This table collects the calculated minimum direct gap, volume per atom, formation energy and density of 10 crystals of two elements. All values come from PBE+D3 calculations carried out in SIESTA.

```
crystal,structure,minimum direct gap (eV),volume per atom (Å³),formation energy (eV/atom),density (g/cm³)
P2O5,Fdd2,5.223,12.48,-1.8057,2.70
LiCl,rock salt,6.518,16.66,-2.0830,2.11
BeSe,wurtzite,4.644,17.18,-0.7090,4.25
GaSe,P-6m2,0.680,25.47,-0.6281,4.85
InSe,R3m,0.196,30.66,-0.5800,5.25
PI3,R-3,1.852,34.49,-0.6261,4.95
CdI2,CdI2 type,2.619,36.09,-0.9545,5.62
CdI2,P6_3mc,2.402,36.20,-0.9538,5.60
SbI3,R-3,2.021,40.25,-0.8971,5.18
BiI3,R-3,2.336,41.77,-1.0045,5.86
```

On the whole, a larger volume per atom goes with a higher density. One departure from the tendency involves SbI3 and CdI2 (CdI2 type). Although SbI3 has the larger volume per atom of the two, at 40.25 Å³ against 36.09 Å³, its density of 5.18 g/cm³ is lower than the 5.62 g/cm³ of CdI2 (CdI2 type).

The density of a crystal equals its mean atomic mass over its volume per atom. Taking the mass in u and the volume in Å³, the quotient multiplied by 1.6605 is the density in g/cm³. Of the crystals listed, 5 contain iodine. Their mean volume per atom is 37.76 Å³, compared with 20.49 Å³ for the others. Of the crystals listed, BiI3 has the largest volume per atom (41.77 Å³) and P2O5 the smallest volume per atom (12.48 Å³).